### Calculated values: electronic permittivity, density and static permittivity of crystals that contain oxygen

The following 6 crystals that contain oxygen are shown with electronic permittivity, density and static permittivity. The calculations used r2SCAN and were run in the unnamed plane-wave code. The mean atomic mass was not calculated with the other values. It is taken from the formula.

| crystal | structure | electronic relative permittivity | mean atomic mass (u) | density (g/cm³) | static relative permittivity |
|---|---|---|---|---|---|
| Mg2TiO4 | spinel | 3.56 | 23 | 3.6 | 9.6 |
| SiO2 | Pa-3 | 3.74 | 20 | 4.5 | 14.3 |
| NbAlO4 | Pbcn | 5.02 | 31 | 5.1 | 78.0 |
| LuYO3 | C2/m | 4.17 | 62 | 7.9 | 20.9 |
| Ta2O5 | C2/c | 5.13 | 63 | 8.8 | 32.1 |
| LuTa2InO8 | P2 | 4.41 | 65 | 8.8 | 17.9 |

The electronic permittivity and the static permittivity tend to go together. A higher electronic permittivity usually comes with a higher static permittivity. Not every pair fits. For Ta2O5 the electronic permittivity is 5.13, for NbAlO4 it is 5.02, so Ta2O5 has the higher electronic permittivity. Its static permittivity, 32.1, is still lower than that of NbAlO4, 78.0. The static permittivity is highest for NbAlO4 (78.0) and lowest for Mg2TiO4 (9.6).